Calculated volume per atom and density of crystals that contain copper

For 15 crystals that contain copper, the volume per atom and density were calculated with PBEsol in VASP. The results follow. Mean atomic mass is determined by the formula and was not calculated.

| crystal | volume per atom (Å³) | mean atomic mass (u) | density (g/cm³) |
|---|---|---|---|
| NiCu5 (P-6m2) | 11.2 | 62.7 | 9.3 |
| MgCuF3 (cubic perovskite) | 11.4 | 29.0 | 4.2 |
| ZnCu7 (P2/m) | 11.6 | 63.8 | 9.1 |
| GaCu2Ir (Heusler) | 12.8 | 97.3 | 12.6 |
| Cu3Au (Fm-3m) | 12.9 | 96.9 | 12.5 |
| GaIn3Cu4O8 (P-3m1) | 13.0 | 49.8 | 6.4 |
| Cu2Au (I4/mmm) | 13.3 | 108.0 | 13.5 |
| Al2Cu3Pt3 (R-3m) | 13.4 | 103.7 | 12.9 |
| Al5Cu4Rh3 (Cmm2) | 13.5 | 58.2 | 7.1 |
| MgZn2Cu (Heusler) | 14.2 | 54.7 | 6.4 |
| TaAl2Cu (I-4m2) | 14.9 | 74.6 | 8.3 |
| InCu3O2 (R-3m) | 15.4 | 56.2 | 6.1 |
| Ti2Al2Cu (R3m) | 15.5 | 42.6 | 4.6 |
| Mn2NiCuSb2 (R3m) | 17.2 | 79.3 | 7.7 |
| Cu3SbTe2S2 (C2) | 22.8 | 79.0 | 5.8 |

No crystal in the table exceeds the density of Cu2Au, which is 13.5 g/cm³. None falls below that of MgCuF3, which is 4.2 g/cm³. Crystals with a higher mean atomic mass tend to have a higher density as well. The trend does not hold for Cu3SbTe2S2 against Al5Cu4Rh3. Although Cu3SbTe2S2 has a higher mean atomic mass, 79.0 u compared with 58.2 u, its density of 5.8 g/cm³ is lower than the 7.1 g/cm³ of Al5Cu4Rh3. The lower density of Cu3SbTe2S2 follows from the room its atoms occupy, 22.8 Å³ per atom against 13.5 Å³ for Al5Cu4Rh3. This outweighs their greater mass, since density is mean atomic mass divided by volume per atom. A further exception is Mn2NiCuSb2, which has a higher mean atomic mass than NiCu5 (79.3 u against 62.7 u), yet its density is lower: 7.7 g/cm³ against 9.3 g/cm³. Density is the mean atomic mass over the volume per atom. The atoms of Mn2NiCuSb2 are heavier, but its volume per atom, 17.2 Å³, exceeds that of NiCu5, 11.2 Å³, by enough to make Mn2NiCuSb2 the less dense crystal.